Listed below are 12 crystals of four elements with their Poisson's ratio, bulk modulus and volume per atom, all calculated with MACE-MPA-0 in MACE 0.3.16. Calculations of this kind do not show whether all of these crystals can be made. Some exist only on paper.

| crystal | structure | Poisson's ratio | bulk modulus (GPa) | volume per atom (Å³) |
|---|---|---|---|---|
| Al2SiGeO7 | Cm | 0.29 | 161 | 10.78 |
| GeSnPb7C7 | P3m1 | 0.39 | 67 | 19.99 |
| Na4SeSO8 | F222 | 0.28 | 38 | 14.04 |
| AlGaTlP3 | Imm2 | 0.32 | 80 | 22.88 |
| MgZnCd2S4 | Amm2 | 0.35 | 50 | 25.21 |
| ZrHfVN3 | Imm2 | 0.28 | 242 | 11.20 |
| SrLi3AuSb2 | R3m | 0.31 | 43 | 22.40 |
| NaLaTa2O6 | Fm-3m | 0.37 | 207 | 13.02 |
| Ni3Pd2PtSi3 | Amm2 | 0.35 | 181 | 12.76 |
| Zn2GaAgS4 | Ama2 | 0.35 | 62 | 21.31 |
| CuGeAsSe | R3m | 0.33 | 56 | 22.43 |
| Ba2AlOsO6 | Fm-3m | 0.29 | 155 | 12.78 |

MgZnCd2S4 has the largest volume per atom in the table, at 25.21 Å³, and Al2SiGeO7 the smallest, at 10.78 Å³. Volume per atom and bulk modulus tend to move in opposite directions here: where the volume per atom is larger, the bulk modulus is usually lower. Consider AlGaTlP3 and Na4SeSO8. Although the volume per atom of AlGaTlP3 is larger (22.88 Å³ against 14.04 Å³), its bulk modulus is higher: 80 GPa against 38 GPa. Crystals that contain oxygen, 4 in all, reach a mean volume per atom of 12.65 Å³. The remaining ones come to 19.77 Å³.